**Distance to the site's neighbours and substitution energy of bismuth-doped crystals**

For 12 bismuth-doped crystals, the table gives the distance to the site's neighbours and substitution energy that PBEsol calculations in VASP yield.

| crystal | crystal structure | defect | mean distance to neighbours (Å) | substitution energy (eV) |
|---|---|---|---|---|
| TaSiC2 | P6_3mc | Bi-doped, cell of 32 atoms | 2.30 | 3.60 |
| GeSb2Te2Se2 | R-3m | Bi-doped, cell of 28 atoms | 3.03 | 0.71 |
| Zr2Hf2CN3 | P3m1 | Bi-doped, cell of 32 atoms | 2.43 | 6.93 |
| Be4Te3Se | P-43m | Bi-doped, cell of 32 atoms | 2.46 | 2.32 |
| Nb2AsC | P6_3/mmc | Bi-doped, cell of 32 atoms | 2.80 | 2.30 |
| Cd2SeS | P3m1 | Bi-doped, cell of 36 atoms | 2.80 | 2.64 |
| Hg2TeS | R3m | Bi-doped, cell of 28 atoms | 2.79 | 1.07 |
| GeSb2Te3Se | – | Bi-doped, sheet, cell of 28 atoms | 2.81 | 1.02 |
| Si7Ge | P3m1 | Bi-doped, cell of 32 atoms | 2.62 | 1.57 |
| As3P | R-3m | Bi-doped, cell of 32 atoms | 2.75 | 0.35 |
| TaNb2N3 | P-6m2 | Bi-doped, +1.5% biaxial strain in the (0001) plane, cell of 24 atoms | 2.42 | 6.65 |
| Ge3Sn3N8 | P-6 | Bi-doped, cell of 28 atoms | 2.18 | 2.75 |

The distance to the site's neighbours and the substitution energy tend to move in opposite directions: a larger distance to the site's neighbours usually comes with a lower substitution energy. Compare Bi-doped Zr2Hf2CN3 with Bi-doped Ge3Sn3N8: the distance to the site's neighbours is 2.43 Å for Bi-doped Zr2Hf2CN3 and 2.18 Å for Bi-doped Ge3Sn3N8, while the substitution energy is 6.93 eV and 2.75 eV. So the crystal with the larger distance to the site's neighbours here has the higher substitution energy. The smallest distance to the site's neighbours belongs to Bi-doped Ge3Sn3N8 (2.18 Å), the largest distance to the site's neighbours to Bi-doped GeSb2Te2Se2 (3.03 Å). If we average over the 3 crystals that contain nitrogen, we obtain a distance to the site's neighbours of 2.34 Å. The remaining crystals give 2.71 Å. Although the distance to the site's neighbours of Bi-doped Zr2Hf2CN3 (2.43 Å) almost equals that of Bi-doped Be4Te3Se (2.46 Å), their substitution energies differ clearly: 6.93 eV against 2.32 eV. The defect energies refer to neutral defects, with atoms exchanged with the pure elements.